For 10 crystals of four elements, the table gives the densities of states near the Fermi level that VASP 6.6.1 yields at the TPSS level. The crystal structures stem from an earlier r2SCAN relaxation. The column for mean atomic mass follows directly from each formula and involves no calculation of the crystal.

| crystal | structure | mean atomic mass (u) | DOS within 0.2 eV of the Fermi level (states/eV per atom) |
|---|---|---|---|
| GeSb2Te2Se2 | R-3m | 104.18 | 0.47 |
| La2TiCoO6 | Fm-3m | 48.06 | 0.51 |
| SrZrTi2O6 | P4/mmm | 37.06 | 0.48 |
| Na2PbClF6 | Fm-3m | 40.26 | 0.82 |
| ZrHfSiGe | Pmmm | 92.61 | 0.41 |
| Al4Ni2RhIr | Pmm2 | 65.06 | 0.40 |
| TiMoSiC | R3m | 45.98 | 0.77 |
| ZrHfSnSe6 | P3m1 | 95.81 | 0.37 |
| ScAl2InAs4 | P4/mmm | 64.18 | 0.30 |
| HfTi2NbSi4 | Pmmm | 59.93 | 0.56 |

- Where the density of states near the Fermi level is higher, the mean atomic mass is usually lower.
- GeSb2Te2Se2 and ScAl2InAs4 run against this tendency: GeSb2Te2Se2 has the higher density of states near the Fermi level of the two (0.47 states/eV per atom against 0.30 states/eV per atom), yet its mean atomic mass, 104.18 u, is higher than that of ScAl2InAs4, 64.18 u.
- The density of states near the Fermi level reaches its maximum for Na2PbClF6 (0.82 states/eV per atom) and its minimum for ScAl2InAs4 (0.30 states/eV per atom).